We calculated volume per atom, elastic constant C44, elastic constant C12 and elastic constant C11 for 14 crystals that contain ruthenium with CHGNet 0.3.0, running the chgnet package. The values follow.

| crystal | structure | volume per atom (Å³) | C44 (GPa) | C12 (GPa) | C11 (GPa) |
|---|---|---|---|---|---|
| Li4Co3RuO8 | R-3m | 8.613 | 29.7 | 87 | 189.57 |
| Ti2FeRuO6 | R3 | 10.764 | 14.2 | 131 | 202.88 |
| Sc2FeRuO6 | R3 | 11.386 | 35.9 | 115 | 182.92 |
| La2AlRuO6 | P4/mmm | 11.920 | 20.6 | 175 | 256.75 |
| TiRu2PbO6 | R3 | 12.090 | 20.9 | 157 | 209.81 |
| FeRuBi2O6 | R3 | 13.075 | 24.4 | 90 | 130.21 |
| RuSi | P2_13 | 13.131 | 26.0 | 182 | 116.32 |
| LaScRuBiO6 | R3 | 13.303 | 34.4 | 131 | 188.65 |
| BaRuO3 | cubic perovskite | 13.386 | 52.8 | 138 | 260.39 |
| AlRu | CsCl type | 13.482 | 45.0 | 171 | 263.58 |
| Ru3Mo | Cu3Au type | 14.390 | 66.6 | 260 | 285.77 |
| NbRu3 | Cu3Au type | 15.008 | 48.3 | 236 | 240.56 |
| ScRu | CsCl type | 16.553 | 18.5 | 155 | 213.03 |
| HfRu | CsCl type | 17.114 | 21.7 | 194 | 230.82 |

- Volume per atom and elastic constant C12 tend to rise together in this table.
- An exception is LaScRuBiO6. Its volume per atom, 13.303 Å³, is larger than that of La2AlRuO6, 11.920 Å³, but its elastic constant C12, 131 GPa, is lower than the 175 GPa of La2AlRuO6.
- The 8 crystals that contain oxygen have a mean volume per atom of 11.817 Å³, the others one of 14.946 Å³.
- For FeRuBi2O6 and RuSi the volumes per atom are nearly equal, 13.075 Å³ and 13.131 Å³, while the elastic constants C12 differ clearly, 90 GPa and 182 GPa.